Calculations with r2SCAN, carried out in the unnamed plane-wave code, provide the volume per atom and minimum direct gap of the 14 crystals that contain titanium listed in the table below.

```
crystal                    volume per atom (Å³)  minimum direct gap (eV)
TiAlCN (P3m1)                              11.0                     0.97
Ca2TiSnO6 (P4/mmm)                         12.2                     2.92
LiTi2BiO6 (R3)                             11.4                     3.25
CaTi2PbSO5 (Amm2)                          14.8                     2.16
Hf2TiO6 (P-3m1)                            10.3                     2.35
HfTiS4 (P2_1/m)                            19.0                     1.03
TiSi2O6 (C222)                             15.6                     4.76
BaTiO3 (P6_3/mmc)                          13.2                     2.24
SrCaTi2O6 (I-42m)                          11.5                     2.60
KLaTi2O6 (Pmm2)                            11.9                     2.63
BaCaTi2O6 (P4/mmm)                         12.1                     2.46
BaSrTiSnO6 (Pmm2)                          13.1                     3.54
TiZnCu2S4 (I-4)                            18.8                     1.25
PbTiO3 (cubic perovskite)                  12.2                     1.92
```

No clear connection between the minimum direct gap and the volume per atom can be discerned in these data. The largest volume per atom in the table belongs to HfTiS4, at 19.0 Å³, while the smallest is that of Hf2TiO6, at 10.3 Å³.

Calculations of this kind do not establish whether all of these crystals can be synthesised, and some of them exist only on paper.